## Calculated change in volume per atom and distance to the site's neighbours of point defects in crystals that contain boron

Using UPET 0.3.1 with PET-OMat-S, we computed change in volume per atom and distance to the site's neighbours for 7 point defects in crystals that contain boron. The values follow.

| crystal | crystal structure | defect | change in volume (%) | mean distance to neighbours (Å) |
|---|---|---|---|---|
| CoB | Pnma | Fe-doped, cell of 32 atoms | 0.1 | 2.11 |
| TiNbB4 | P6/mmm | P-doped, cell of 24 atoms | 3.7 | 1.91 |
| TiB2 | P6/mmm | Mo-doped, cell of 24 atoms | -0.1 | 2.39 |
| MnB2 | P6/mmm | Cu-doped, cell of 24 atoms | 1.6 | 2.29 |
| AlFe2B2 | Cmmm | 10% C | -0.3 | 1.68 |
| FeNiB | Amm2 | Cu-doped, cell of 24 atoms | 0.5 | 2.49 |
| Be2B | antifluorite | Al-doped, cell of 48 atoms | 1.9 | 2.08 |

No clear link between the distance to the site's neighbours and the change in volume per atom appears here. Of all entries, P-doped TiNbB4 has the largest change in volume per atom, at 3.7 %, and AlFe2B2 with 10% C the smallest, at -0.3 %.